For 8 crystals of space group I4mm that contain carbon, we calculated the formation energy and lattice parameter a with r2SCAN, using VASP. The results are collected in the table below. The calculations do not establish that every crystal in this set can be made. Some exist only on paper.

| crystal | formation energy (eV/atom) | a (Å) |
|---|---|---|
| ZrHf2CN2 | -1.76 | 3.232 |
| Zr2NbCN2 | -1.45 | 3.229 |
| HfTaWC3 | -0.56 | 3.167 |
| TaNbWC3 | -0.40 | 3.137 |
| TiTaWC3 | -0.59 | 3.102 |
| W2MoSi3C3 | 0.38 | 3.087 |
| NbMo2CN2 | -0.44 | 3.027 |
| MoSiC | 0.44 | 2.958 |

ZrHf2CN2 has the largest lattice parameter a in the table, at 3.232 Å, and MoSiC has the smallest lattice parameter a, at 2.958 Å. Crystals with a higher formation energy mostly show a smaller lattice parameter a, although not every pair need follow this. One departure concerns HfTaWC3 and TiTaWC3. With -0.56 eV/atom, HfTaWC3 has a higher formation energy than TiTaWC3 with -0.59 eV/atom, but its lattice parameter a is larger: 3.167 Å compared with 3.102 Å. Splitting the table, we find a mean lattice parameter a of 3.024 Å for the 3 crystals that contain molybdenum and of 3.173 Å for all others.